Here are 8 crystals that contain tin, each with its minimum direct gap and Young's modulus. The numbers come from calculations with r2SCAN+D3(BJ), run in GPAW.

<table>
<tr><th>crystal</th><th>structure</th><th>minimum direct gap (eV)</th><th>Young's modulus (GPa)</th></tr>
<tr><td>SnI4</td><td>P-43m</td><td>1.3</td><td>9</td></tr>
<tr><td>SnBr4</td><td>P-43m</td><td>2.4</td><td>10</td></tr>
<tr><td>SnCl4</td><td>P-43m</td><td>3.4</td><td>12</td></tr>
<tr><td>SnSe2</td><td>R-3m</td><td>0.8</td><td>46</td></tr>
<tr><td>SnSeS</td><td>P-3m1</td><td>1.3</td><td>54</td></tr>
<tr><td>HfSnS4</td><td>P3m1</td><td>2.1</td><td>58</td></tr>
<tr><td>NaSnP</td><td>P6_3mc</td><td>1.7</td><td>59</td></tr>
<tr><td>Mg2Sn</td><td>antifluorite</td><td>2.1</td><td>87</td></tr>
</table>

For this set of crystals, the Young's modulus does not track the minimum direct gap. In SnCl4 12 GPa, SnBr4 10 GPa, SnI4 9 GPa, a single element moves down its group. The Young's modulus drops steadily along the way. Of all the crystals here, Mg2Sn has the highest Young's modulus, at 87 GPa. SnI4 has the lowest, at 9 GPa.